### Crystals that contain niobium: density, density of states near the Fermi level, formation energy and mean nearest-neighbour distance

Listed below are density, density of states near the Fermi level, formation energy and mean nearest-neighbour distance of 11 crystals that contain niobium. Every value was calculated with PBEsol using GPAW.

```
crystal,density (g/cm³),DOS within 0.2 eV of the Fermi level (states/eV per atom),formation energy (eV/atom),mean nearest-neighbour distance (Å)
TiNbV2Si4 (Pmmm),5.35,0.7,-0.433,2.498
NbVPC (P-6m2),6.41,0.4,-0.817,2.211
NbWMoSi6 (Fmm2),7.28,0.3,-0.532,2.617
Zr3NbN4 (P4/mmm),7.69,0.4,-1.767,2.228
Ti2Nb2Cu5Ag (P4mm),8.20,0.7,0.029,2.614
Nb4N (Pm-3m),8.35,1.0,-0.491,2.300
Zr2NbV2Re (C2/m),9.11,1.1,-0.174,2.751
NbReGe4 (C2/m),10.42,0.3,-0.208,2.695
TiTa2NbC4 (Cm),10.65,0.3,-0.764,2.189
TaNbC (P3m1),11.55,0.3,-0.613,2.178
NbReB (Fmmm),13.13,0.7,-0.426,2.369
```

With 2.751 Å, Zr2NbV2Re has the largest mean nearest-neighbour distance in the table, while TaNbC has the smallest, 2.178 Å. As a rule, a higher formation energy goes with a larger mean nearest-neighbour distance in this table. Compare TaNbC with Zr3NbN4: TaNbC has the higher formation energy, -0.613 eV/atom against -1.767 eV/atom, and still its mean nearest-neighbour distance (2.178 Å) is smaller than that of Zr3NbN4 (2.228 Å). As with any calculation of this kind, there is no indication of whether all these crystals can be made. Some exist only on paper.